### Films that contain nickel and their density of states near the Fermi level and maximum atomic spin moment

Calculations with FLEUR at the LDA level have now been completed for 11 films that contain nickel, and the table gives their density of states near the Fermi level and maximum atomic spin moment. These results rest on structures relaxed earlier with PBEsol.

```
crystal,crystal structure,film,DOS within 0.2 eV of the Fermi level (states/eV per atom),max. spin moment of an atom (μB)
NiPt(110),P4/mmm,9.5 Å,1.873,0.61
NiPt2(0001),CdI2 type,19.4 Å,1.684,0.85
CoNiCu(100),C2/m,6.1 Å,1.545,1.65
CoNi2(0001),–,"12 Å, Ni at the surface",1.335,1.66
Co5Ni(001),P2/m,12.0 Å,1.169,1.70
CoNi3(0001),P6_3/mmc,6.0 Å,1.568,1.80
Fe5Ni2(110),–,"14 Å, Ni at the surface",1.111,2.36
Fe3Ni(111),Cu3Au type,6.0 Å,1.497,2.45
Fe3Ni2(001),Immm,6.6 Å,1.186,2.46
FeCo2Ni3(100),C2/m,8.0 Å,1.178,2.71
MnGaNi2(100),I4/mmm,7.5 Å,0.762,3.58
```

The largest maximum atomic spin moment in the table belongs to MnGaNi2(100), at 3.58 μB, and the smallest to NiPt(110), at 0.61 μB. With some exceptions, the crystals whose maximum atomic spin moment is larger show a lower density of states near the Fermi level. Against this trend, Fe3Ni(111) has a larger maximum atomic spin moment than Co5Ni(001) (2.45 μB and 1.70 μB), but its density of states near the Fermi level of 1.497 states/eV per atom is higher than the 1.169 states/eV per atom of Co5Ni(001). The 4 crystals that contain iron have a mean maximum atomic spin moment of 2.50 μB, and the others one of 1.69 μB.